Table of mean nearest-neighbour distance and energy above the bulk for sheets that contain lead

rev-vdW-DF2 calculations in VASP 6.6.1 supply the mean nearest-neighbour distance and energy above the bulk for the 11 sheets that contain lead of this table.

| crystal | form | mean nearest-neighbour distance (Å) | energy above the bulk (J/m²) |
|---|---|---|---|
| ZrPbBr6 | 3 layers | 2.69 | 0.2 |
| SnPbBr4 | single layer | 3.02 | 0.2 |
| TiPbCl6 | 2 layers | 2.42 | 0.2 |
| PbIBr | 2 layers | 3.12 | 0.2 |
| PbBi2Se4 | single layer | 2.95 | 0.3 |
| PbSe | 2 layers | 2.83 | 0.4 |
| CuPbO2 | 2 layers | 2.05 | 0.6 |
| SnPbNF | single layer | 2.31 | 0.6 |
| Pb3SO6 | 2 layers | 1.88 | 0.7 |
| PbSeO3 | single layer | 1.85 | 0.7 |
| SnPbO2 | 5 layers | 2.27 | 0.8 |

PbIBr has the largest mean nearest-neighbour distance in the table (3.12 Å). The smallest belongs to PbSeO3 (1.85 Å). A higher energy above the bulk mostly goes with a smaller mean nearest-neighbour distance. One exception is PbBi2Se4. It has a higher energy above the bulk than TiPbCl6, 0.3 J/m² against 0.2 J/m², but a larger mean nearest-neighbour distance, 2.95 Å against 2.42 Å.